## Point defects in crystals that contain hafnium: maximum shift of a host atom and defect formation energy

Here are maximum shift of a host atom and defect formation energy of 9 point defects in crystals that contain hafnium. Every number comes from a SevenNet-0 calculation in SevenNet.

| crystal | crystal structure | defect | max. shift of a host atom (Å) | defect formation energy (eV) |
|---|---|---|---|---|
| ZrHfO4 | P-4m2 | Zr vacancy, cell of 23 atoms | 0.604 | 15.317 |
| HfZn2GeO6 | R3 | Hf vacancy, cell of 39 atoms | 0.480 | 14.493 |
| ZrHf2TiO8 | I-42m | O vacancy (3-fold site), cell of 23 atoms | 0.378 | 6.157 |
| ZrHfTa2O8 | Pm | Ta vacancy (site 1 of 2), cell of 23 atoms | 0.282 | 2.076 |
| Hf2Si3C5 | P3m1 | Si vacancy (site 3 of 3), cell of 29 atoms | 0.259 | 8.396 |
| ZrHf2TiN4 | P2/m | Ti vacancy, cell of 31 atoms | 0.133 | 2.538 |
| ZrHf2CN2 | I4/mmm | Zr vacancy, cell of 29 atoms | 0.130 | 4.495 |
| HfTi2N3 | I4/mmm | N vacancy (next to 4 Hf and 2 Ti), cell of 29 atoms | 0.034 | 3.376 |
| Hf | hcp | N interstitial, cell of 37 atoms | 0.023 | −3.736 |

The maximum shift of a host atom of the Zr vacancy in ZrHfO4 is the largest in the set (0.604 Å), and that of the N interstitial in Hf is the smallest (0.023 Å). Sorting by defect formation energy roughly sorts by maximum shift of a host atom as well, with a higher defect formation energy usually meaning a larger maximum shift of a host atom. The tendency breaks for the Zr vacancy in ZrHf2CN2 and the Ta vacancy in ZrHfTa2O8. Although the defect formation energy of the Zr vacancy in ZrHf2CN2 (4.495 eV) is higher than that of the Ta vacancy in ZrHfTa2O8 (2.076 eV), the maximum shift of a host atom of the Zr vacancy in ZrHf2CN2 (0.130 Å) is smaller than that of the Ta vacancy in ZrHfTa2O8 (0.282 Å). Mean maximum shift of a host atom: 0.436 Å for the 4 crystals that contain oxygen, 0.116 Å for the remaining ones.